The table below contains 10 crystals of space group P-62m that contain germanium. For each of them it gives the longitudinal speed of sound and elastic constant C33, which were calculated with PBEsol using the unnamed plane-wave code.

```
crystal   longitudinal speed of sound (km/s)  C33 (GPa)
Zr6GeBi2                               4.653        172
GaFe6Ge2                               5.113        171
TiTaGe                                 5.352        255
AlFe6Ge2                               5.366        211
TiMoGe                                 5.943        252
ScNiGe                                 6.035        225
TiVGe                                  6.201        220
Fe6Ge2B                                6.204        247
Fe6Ge2C                                6.209        282
TiNiGe                                 6.291        261
```

As a general tendency, the longitudinal speed of sound is higher where the elastic constant C33 is higher. Compare TiTaGe with TiVGe. Although TiTaGe has the higher elastic constant C33 (255 GPa, against 220 GPa for TiVGe), its longitudinal speed of sound of 5.352 km/s is lower than the 6.201 km/s of TiVGe. Of all crystals in the table, TiNiGe has the highest longitudinal speed of sound (6.291 km/s) and Zr6GeBi2 the lowest (4.653 km/s).